## The density and volume per atom of crystals of space group R-3m

Using VASP and PBEsol+D4, we obtained the density and volume per atom of 14 crystals of space group R-3m, listed in the table that follows. We include the mean atomic mass for reference. It is obtained from the formula, not computed.

| crystal | density (g/cm³) | volume per atom (Å³) | mean atomic mass (u) |
|---|---|---|---|
| NaCrO2 | 4.4 | 10.01 | 26.7 |
| GeCN2 | 3.6 | 12.92 | 28.2 |
| CoO | 7.0 | 8.94 | 37.5 |
| MoS2 | 5.4 | 16.33 | 53.4 |
| VWC2 | 11.4 | 9.44 | 64.7 |
| As | 6.2 | 20.21 | 74.9 |
| Cu2IBr | 7.1 | 19.59 | 83.5 |
| Sb | 7.0 | 28.92 | 121.8 |
| Te | 7.0 | 30.19 | 127.6 |
| Bi2Se3 | 8.0 | 27.09 | 131.0 |
| PdPt | 17.3 | 14.50 | 150.8 |
| PtTe | 12.3 | 21.72 | 161.3 |
| BiTe | 9.1 | 30.88 | 168.3 |
| Bi | 10.4 | 33.26 | 209.0 |

At the top end of the volume per atom values sits Bi with 33.26 Å³. At the bottom end is CoO with 8.94 Å³. As a rule, though not a strict one, the volume per atom increases along with the mean atomic mass. The trend does not hold for PdPt and As. Although the mean atomic mass of PdPt is higher (150.8 u versus 74.9 u), its volume per atom (14.50 Å³) is smaller than that of As (20.21 Å³). Averaged over the 3 crystals that contain bismuth, the volume per atom is 30.41 Å³. For the remaining crystals it is 17.52 Å³.